We calculated bulk modulus, density, mean nearest-neighbour distance and longitudinal speed of sound for 10 crystals that contain zinc with LDA, using CP2K. The table gives the results. With LDA, volumes usually come out slightly small and densities correspondingly slightly high.

| crystal | structure | bulk modulus (GPa) | density (g/cm³) | mean nearest-neighbour distance (Å) | longitudinal speed of sound (km/s) |
|---|---|---|---|---|---|
| ZnCd4Se2S3 | Imm2 | 63.5 | 5.265 | 2.453 | 4.1 |
| Zn2SeS | P-4m2 | 78.7 | 4.965 | 2.339 | 5.0 |
| ZnCdSeS | Pmm2 | 68.5 | 5.231 | 2.401 | 4.4 |
| ZnHg2Te3 | Imm2 | 48.9 | 7.450 | 2.676 | 3.1 |
| Zn3Hg2SeS4 | Imm2 | 74.8 | 6.200 | 2.365 | 4.2 |
| Zn4TeSe2S | I-42m | 70.1 | 5.405 | 2.376 | 4.6 |
| ZnGeSb2 | I-42d | 55.4 | 5.797 | 2.599 | 4.1 |
| ZnS | P6_222 | 96.7 | 4.780 | 2.336 | 5.7 |
| Zn2GaAgS4 | I-42m | 83.4 | 4.629 | 2.303 | 5.2 |
| ZnP4 | P2_1/c | 73.5 | 3.601 | 2.224 | 5.9 |

- ZnS has the highest bulk modulus in the table, 96.7 GPa. The lowest bulk modulus, 48.9 GPa, belongs to ZnHg2Te3.
- Crystals with a higher bulk modulus mostly have a smaller mean nearest-neighbour distance.
- An exception: the bulk modulus of Zn2SeS is higher than that of ZnP4 (78.7 GPa against 73.5 GPa), whereas its mean nearest-neighbour distance is larger (2.339 Å against 2.224 Å).
- Separating the 7 crystals that contain sulfur gives a mean bulk modulus of 76.5 GPa for them and 59.3 GPa for the rest.